Minimum direct gap, electron affinity and ionisation energy across films with (010) faces

Computed with rev-vdW-DF2 (CP2K): minimum direct gap, electron affinity and ionisation energy for 6 films with (010) faces. All structures had been relaxed with PBEsol before these runs.

| crystal | crystal structure | film | minimum direct gap (eV) | electron affinity (eV) | ionisation energy (eV) |
|---|---|---|---|---|---|
| AlGaIn3P5(010) | Imm2 | 8.1 Å | 1.4 | 4.3 | 5.47 |
| GeSnTe2(010) | Cm | 6.5 Å | 0.5 | 4.2 | 4.53 |
| Y2Si2O7(010) | P2_1/c | 5.4 Å | 3.6 | 2.9 | 6.50 |
| Ge4SnTe5(010) | Cm | 6.3 Å | 0.5 | 4.3 | 4.68 |
| Ge5C3(010) | Cm | 5.0 Å | 0.7 | 4.2 | 4.88 |
| Ga2SeS2(010) | Cc | 9.8 Å | 1.4 | 4.7 | 6.08 |

Where the minimum direct gap is larger, the ionisation energy is mostly higher as well. Split the table: the 3 crystals that contain germanium average 0.6 eV in minimum direct gap, the others 2.1 eV.